Values of longitudinal speed of sound and Poisson's ratio for a set of crystals that contain silicon

Below are the longitudinal speed of sound and Poisson's ratio of 17 crystals that contain silicon. None of these numbers comes from experiment. They were all calculated in CP2K at the PBE level.

| crystal | structure | longitudinal speed of sound (km/s) | Poisson's ratio |
|---|---|---|---|
| SiSn2Pb7 | R3m | 2.6 | 0.3097 |
| PtSi | wurtzite | 3.4 | 0.4634 |
| Pt2SiGe | P4/mmm | 3.7 | 0.4502 |
| Cd2SiGeAs4 | I-4 | 4.3 | 0.2801 |
| Pd2SiGe | P4/mmm | 4.4 | 0.4225 |
| PtSi | Pnma | 4.7 | 0.3211 |
| WSiAs | P4/nmm | 5.2 | 0.2909 |
| PdIrSi2 | Pmm2 | 5.3 | 0.3213 |
| SrSi2 | P4_132 | 5.5 | 0.2773 |
| SiGe2 | Pmn2_1 | 5.7 | 0.1944 |
| Si5Ge3 | P-43m | 6.7 | 0.1971 |
| WMoSiC | P3m1 | 6.8 | 0.2540 |
| HfSiO4 | I4_1/amd | 7.3 | 0.2881 |
| HfSiGeSnO8 | Cmm2 | 7.3 | 0.2687 |
| CoSi | P2_13 | 7.4 | 0.2703 |
| MnAlCoSi | F-43m | 7.6 | 0.2649 |
| Si7Ge | P-43m | 7.9 | 0.2033 |

In this set, PtSi (wurtzite) has the highest Poisson's ratio: 0.4634. SiGe2 lies at the other end, with 0.1944. Now compare Poisson's ratio and longitudinal speed of sound. Crystals with a higher Poisson's ratio mostly have a lower longitudinal speed of sound. This is a tendency, not a strict rule.

Not every pair follows the trend. For CoSi the Poisson's ratio is 0.2703 and the longitudinal speed of sound is 7.4 km/s. For SiGe2 they are 0.1944 and 5.7 km/s. So CoSi has the higher Poisson's ratio, but its longitudinal speed of sound is higher. Look at the 3 crystals that contain platinum. On average their Poisson's ratio is 0.4116. For all the others it is 0.2745.